Calculated effective electron mass and band gap of crystals that contain bromine

The entries in the table are the effective electron mass and band gap of 11 crystals that contain bromine, computed with rev-vdW-DF2 in Quantum ESPRESSO. The mean atomic mass in the table is not a result of the calculations but follows directly from the chemical formula.

| crystal | structure | electron mass (mₑ) | band gap (eV) | mean atomic mass (u) |
|---|---|---|---|---|
| HgBr | I4/mmm | 0.322 | 1.707 | 140 |
| BiBr3 | P6_322 | 0.575 | 2.049 | 112 |
| AuBr3 | P2_1/c | 0.976 | 0.580 | 109 |
| In2IBr | Amm2 | 0.223 | 1.171 | 109 |
| SnPbBr4 | C2/m | 0.417 | 2.028 | 108 |
| CdPbBr4 | P2/m | 0.654 | 2.577 | 107 |
| SrSnI2Br2 | R3m | 0.407 | 1.993 | 103 |
| Ge3I4Br2 | P-3m1 | 0.477 | 1.141 | 98 |
| TeBr4 | I4_1/amd | 0.804 | 2.201 | 89 |
| PBr2 | P-1 | 1.050 | 1.813 | 64 |
| BrF3 | Cmc2_1 | 1.463 | 1.987 | 34 |

The mean atomic mass does not follow the band gap in any recognisable way here. Although the band gap is almost equal for SrSnI2Br2 (1.993 eV) and BrF3 (1.987 eV), the mean atomic mass differs markedly, 103 u against 34 u. Of the crystals listed, CdPbBr4 has the largest band gap, 2.577 eV, and AuBr3 the smallest, 0.580 eV.